Calculated values (LDA, VASP) of the maximum gap near the Fermi level and distance to the site's neighbours are tabulated for 14 aluminium-doped crystals.

```
crystal    crystal structure                             defect  max. gap near the Fermi level (eV)  mean distance to neighbours (Å)
ZnSiN2                  P3m1         Al-doped, cell of 36 atoms                               1.173                             1.86
Si3SnO8                 C2/m         Al-doped, cell of 36 atoms                               3.632                             1.89
Ga4AsP3                P-4m2         Al-doped, cell of 32 atoms                               1.245                             2.38
HfNiSn          half-Heusler         Al-doped, cell of 24 atoms                               0.443                             2.54
La2Si3O9              P6_3/m         Al-doped, cell of 28 atoms                               4.447                             1.75
SnSiO4                    Pc         Al-doped, cell of 24 atoms                               1.471                             1.79
ZnGeP2                 I-42d         Al-doped, cell of 32 atoms                               1.072                             2.34
GeO2                P4_2/mnm         Al-doped, cell of 24 atoms                               2.284                             1.88
BN                         –  Al-doped, sheet, cell of 32 atoms                               3.879                             1.72
SiGe                   I-4m2         Al-doped, cell of 30 atoms                               0.336                             2.44
Ge3Sn3N8                  Pm         Al-doped, cell of 28 atoms                               1.297                             1.85
MgZn3Se3S                 Pm         Al-doped, cell of 32 atoms                               1.515                             2.43
NiSi3P4                I-42m         Al-doped, cell of 32 atoms                               0.242                             2.33
SiGeO4               P-42_1m         Al-doped, cell of 24 atoms                               3.664                             1.87
```

- The maximum gap near the Fermi level ranges from 0.242 eV for Al-doped NiSi3P4 to 4.447 eV for Al-doped La2Si3O9.
- Where the maximum gap near the Fermi level is larger, the distance to the site's neighbours is mostly smaller.
- Against the tendency, the distance to the site's neighbours of Al-doped Si3SnO8 is larger than that of Al-doped Ge3Sn3N8 (1.89 Å against 1.85 Å), although Al-doped Si3SnO8 has the larger maximum gap near the Fermi level (3.632 eV against 1.297 eV).
- Mean maximum gap near the Fermi level: 3.100 eV for the 5 crystals that contain oxygen, 1.245 eV for all others.